## Computed outward shift of the neighbours and maximum gap near the Fermi level for a set of point defects in crystals that contain germanium

Listed below are 9 point defects in crystals that contain germanium, each with its outward shift of the neighbours and maximum gap near the Fermi level as calculated with r2SCAN in the unnamed plane-wave code.

| crystal | crystal structure | defect | mean outward shift of neighbours (Å) | max. gap near the Fermi level (eV) |
|---|---|---|---|---|
| SiGe3O8 | C2 | O vacancy (site 3 of 4), cell of 23 atoms | -0.3 | 4.6 |
| Ge3SnTe2Se2 | Pm | Sn-on-Te antisite (6-fold site), cell of 32 atoms | -0.1 | 0.2 |
| Cd2GeSnO6 | R3 | Ge vacancy, cell of 39 atoms | 0.1 | 1.7 |
| ZrSi2Ge2SnN8 | Pm | Zr-on-Si antisite (site 2 of 2), cell of 28 atoms | 0.2 | 2.3 |
| HfGeO4 | P6_3mc | Ge-on-Hf antisite, cell of 36 atoms | -0.2 | 4.7 |
| Ge2SiN4 | Cc | Si-on-Ge antisite (site 2 of 2), cell of 28 atoms | -0.1 | 3.2 |
| CdAg2GeTe4 | I-4 | Ge-on-Cd antisite, cell of 32 atoms | 0.0 | 0.4 |
| Si3GeO8 | P1 | Ge-on-Si antisite (site 2 of 3), cell of 24 atoms | 0.1 | 5.4 |
| SiGe | zinc blende | Si-on-Ge antisite, cell of 32 atoms | 0.0 | 0.8 |

Of the crystals listed, the Ge-on-Si antisite in Si3GeO8 has the largest maximum gap near the Fermi level, 5.4 eV, and the Sn-on-Te antisite in Ge3SnTe2Se2 the smallest, 0.2 eV. Across these crystals, the outward shift of the neighbours does not follow the maximum gap near the Fermi level in any evident way.